Below are 13 films with (110) faces with their mean nearest-neighbour distance and surface energy. All values come from PET-OMat-S calculations run in UPET 0.3.1.

```
crystal        crystal structure    film  mean nearest-neighbour distance (Å)  surface energy (J/m²)
SnSe(110)              rock salt  19.2 Å                               2.9095                    0.3
CuPt(110)                 P4/mmm   5.9 Å                               2.6387                    1.8
InCuTe2(110)               I-42d   4.4 Å                               2.6098                    0.3
LiPd(110)              CsCl type   8.3 Å                               2.5692                    1.0
MoAs(110)                 I4_1md   8.2 Å                               2.5022                    1.5
Co2Rh2Ru(110)             I4/mmm   5.6 Å                               2.4907                    2.6
Mn(110)                      fcc   5.0 Å                               2.4886                    2.8
WMo6(110)                   C2/m   4.3 Å                               2.4674                    2.9
AlNi(110)              CsCl type   8.2 Å                               2.4533                    1.6
GaP(110)             zinc blende   5.8 Å                               2.3591                    0.8
AlNiCu(110)         half-Heusler   5.9 Å                               2.3586                    1.3
GdYN2(110)                P4/mmm   9.8 Å                               2.3521                    0.9
ZrN(110)               rock salt  13.0 Å                               2.2256                    2.3
```

Knowing the mean nearest-neighbour distance of a crystal in this table says little about its surface energy. The mean nearest-neighbour distance hardly separates MoAs(110) (2.5022 Å) from Mn(110) (2.4886 Å). The surface energy does, at 1.5 J/m² against 2.8 J/m².